## Crystals of three elements, computed maximum zone-centre phonon frequency without LO shift, mean nearest-neighbour distance and minimum optical phonon frequency

This entry records calculated maximum zone-centre phonon frequency without LO shift, mean nearest-neighbour distance and minimum optical phonon frequency for 10 crystals of three elements. All values were obtained with PET-OMat-S as implemented in UPET 0.3.1.

| crystal | max. phonon at Γ, no LO shift (cm⁻¹) | mean nearest-neighbour distance (Å) | min. optical phonon at Γ (cm⁻¹) |
|---|---|---|---|
| AlInSi (half-Heusler) | 161.43 | 2.812 | 136 |
| Nb2Al3Ni (P6_3/mmc) | 515.56 | 2.580 | 131 |
| Al6AsP5 (P3m1) | 464.33 | 2.395 | 56 |
| K3NaAg8 (P3m1) | 152.33 | 3.074 | 39 |
| Ge6Te5Se (Cm) | 184.89 | 2.790 | 34 |
| Cu3Ag3N2 (P-4m2) | 693.32 | 2.003 | 23 |
| V4Ni4N (Imm2) | 617.20 | 2.038 | -60 |
| Ta3VSi4 (Pmmm) | 401.37 | 2.571 | -84 |
| W3MoO12 (P4mm) | 1013.32 | 1.870 | -152 |
| HfNb3O8 (C2/m) | 666.26 | 2.065 | -182 |

In most cases, a crystal with a larger mean nearest-neighbour distance has a lower maximum zone-centre phonon frequency without LO shift. Nb2Al3Ni and Al6AsP5 run against this tendency. Nb2Al3Ni has the larger mean nearest-neighbour distance of the two (2.580 Å against 2.395 Å), yet its maximum zone-centre phonon frequency without LO shift is higher (515.56 cm⁻¹ against 464.33 cm⁻¹). K3NaAg8 shows the largest mean nearest-neighbour distance, 3.074 Å, whereas W3MoO12 shows the smallest, 1.870 Å. In the table of phonon frequencies, a negative entry stands for an imaginary frequency, and any such entry means the structure is not stable as given.